Table of Fermi velocity and density of states near the Fermi level for crystals that contain silicon

This entry gives the calculated Fermi velocity and density of states near the Fermi level for 8 crystals that contain silicon, obtained with PBE in CP2K. A separate method, rev-vdW-DF2, supplies the relaxed crystal structures used here. The calculations do not produce the mean atomic mass. The formula alone determines it.

```json
[
  {"crystal": "InNiSi (I4mm)", "mean Fermi velocity (×10⁵ m/s)": 7.8, "DOS within 0.2 eV of the Fermi level (states/eV per atom)": 0.54, "mean atomic mass (u)": 67.20},
  {"crystal": "InCuSi (I4mm)", "mean Fermi velocity (×10⁵ m/s)": 10.3, "DOS within 0.2 eV of the Fermi level (states/eV per atom)": 0.41, "mean atomic mass (u)": 68.82},
  {"crystal": "NbSiSnC (R3m)", "mean Fermi velocity (×10⁵ m/s)": 4.5, "DOS within 0.2 eV of the Fermi level (states/eV per atom)": 0.58, "mean atomic mass (u)": 62.93},
  {"crystal": "InAuSi (I4mm)", "mean Fermi velocity (×10⁵ m/s)": 9.6, "DOS within 0.2 eV of the Fermi level (states/eV per atom)": 0.45, "mean atomic mass (u)": 113.29},
  {"crystal": "TaSiC2 (Pmm2)", "mean Fermi velocity (×10⁵ m/s)": 3.7, "DOS within 0.2 eV of the Fermi level (states/eV per atom)": 0.36, "mean atomic mass (u)": 58.26},
  {"crystal": "ZnSiN2 (P-6m2)", "mean Fermi velocity (×10⁵ m/s)": 3.5, "DOS within 0.2 eV of the Fermi level (states/eV per atom)": 0.39, "mean atomic mass (u)": 30.37},
  {"crystal": "InAgSi (I4mm)", "mean Fermi velocity (×10⁵ m/s)": 10.1, "DOS within 0.2 eV of the Fermi level (states/eV per atom)": 0.42, "mean atomic mass (u)": 83.59},
  {"crystal": "TiSiSnC (R3m)", "mean Fermi velocity (×10⁵ m/s)": 2.5, "DOS within 0.2 eV of the Fermi level (states/eV per atom)": 0.61, "mean atomic mass (u)": 51.67}
]
```

At 10.3 ×10⁵ m/s, the Fermi velocity of InCuSi is the highest in the table. The lowest Fermi velocity belongs to TiSiSnC, with 2.5 ×10⁵ m/s. The table shows a tendency for the mean atomic mass to be higher when the Fermi velocity is higher. Against the trend, the mean atomic mass of InCuSi is lower than that of InAuSi, 68.82 u against 113.29 u, although its Fermi velocity is higher, 10.3 ×10⁵ m/s against 9.6 ×10⁵ m/s. The 4 crystals that contain indium have a mean Fermi velocity of 9.4 ×10⁵ m/s, the others a mean of 3.5 ×10⁵ m/s. In the series InCuSi 10.3 ×10⁵ m/s, InAgSi 10.1 ×10⁵ m/s, InAuSi 9.6 ×10⁵ m/s, one element moves down its group of the periodic table, and the Fermi velocity falls at each step.